## Density and volume per atom of crystals that contain antimony

Let's look at 9 crystals that contain antimony. We use VASP 6.6.1 with rev-vdW-DF2 to calculate their density and volume per atom, and the table sums them up. We don't compute the mean atomic mass. It follows directly from the chemical formula.

```json
[
  {"crystal": "BiSbTe2Se", "structure": "R3m", "density (g/cm³)": 6.948, "mean atomic mass (u)": 133.0, "volume per atom (Å³)": 31.8},
  {"crystal": "In3SbTe6", "structure": "R3m", "density (g/cm³)": 6.521, "mean atomic mass (u)": 123.2, "volume per atom (Å³)": 31.4},
  {"crystal": "SbTeBr", "structure": "P-6m2", "density (g/cm³)": 6.275, "mean atomic mass (u)": 109.8, "volume per atom (Å³)": 29.0},
  {"crystal": "GeSnSb4Te4S4", "structure": "Cm", "density (g/cm³)": 5.505, "mean atomic mass (u)": 94.1, "volume per atom (Å³)": 28.4},
  {"crystal": "SnBiSbS4", "structure": "R3m", "density (g/cm³)": 5.477, "mean atomic mass (u)": 82.5, "volume per atom (Å³)": 25.0},
  {"crystal": "Ge2SbAsSe5", "structure": "P3m1", "density (g/cm³)": 5.685, "mean atomic mass (u)": 81.9, "volume per atom (Å³)": 23.9},
  {"crystal": "Ge2BiSbS5", "structure": "P3m1", "density (g/cm³)": 5.137, "mean atomic mass (u)": 70.7, "volume per atom (Å³)": 22.9},
  {"crystal": "MnNiSb2S6", "structure": "C2", "density (g/cm³)": 4.479, "mean atomic mass (u)": 55.0, "volume per atom (Å³)": 20.4},
  {"crystal": "Al2Ga3Sb2N3", "structure": "R3m", "density (g/cm³)": 5.280, "mean atomic mass (u)": 54.9, "volume per atom (Å³)": 17.3}
]
```

We can line the crystals up by volume per atom or by mean atomic mass and end up with the very same sequence. We get a mean volume per atom of 30.1 Å³ for the 4 crystals that contain tellurium and 21.9 Å³ for all the others.